Table of density, elastic constant C44, elastic constant C11 and Young's modulus for crystals that contain magnesium

Below are PBEsol+D3 values of density, elastic constant C44, elastic constant C11 and Young's modulus for 14 crystals that contain magnesium, all calculated with SIESTA 5.4.2.

| crystal | density (g/cm³) | C44 (GPa) | C11 (GPa) | Young's modulus (GPa) |
|---|---|---|---|---|
| MgO (zinc blende) | 2.8 | 75.18 | 138.17 | 107 |
| MgGeN2 (P3m1) | 4.3 | 46.00 | 239.16 | 169 |
| MgBe2P2 (P-3m1) | 2.5 | 43.72 | 217.06 | 157 |
| SrMgSe2 (R-3m) | 4.6 | 38.52 | 95.73 | 83 |
| Mg2Zn3O5 (R3m) | 4.6 | 31.08 | 216.07 | 101 |
| Mg3H4O5 (P-3m1) | 2.7 | 28.91 | 197.07 | 124 |
| MgBe2As2 (P-3m1) | 4.2 | 26.14 | 146.64 | 104 |
| Mg4TeSe3 (P-43m) | 3.5 | 20.25 | 60.35 | 39 |
| MgCdS2 (R3m) | 3.6 | 13.89 | 91.61 | 45 |
| Mg4TeS3 (P3m1) | 2.7 | 11.63 | 76.69 | 40 |
| MgCdSe2 (R3m) | 4.5 | 11.56 | 77.52 | 38 |
| MgCdTe2 (R3m) | 4.9 | 9.84 | 61.48 | 32 |
| MgBr2 (CdI2 type) | 3.9 | 9.56 | 68.00 | 39 |
| MgI2 (CdI2 type) | 4.6 | 7.99 | 56.22 | 32 |

Along MgCdS2 45 GPa, MgCdSe2 38 GPa, MgCdTe2 32 GPa, where one element moves down its group, each step brings a drop in Young's modulus. Across the table, a higher Young's modulus and a higher elastic constant C11 generally occur together. The trend does not hold for MgO and Mg2Zn3O5, among others: MgO has the higher Young's modulus of the two (107 GPa against 101 GPa) but a lower elastic constant C11 (138.17 GPa against 216.07 GPa). The mean Young's modulus is 37 GPa among the 3 crystals that contain tellurium and 91 GPa among the rest.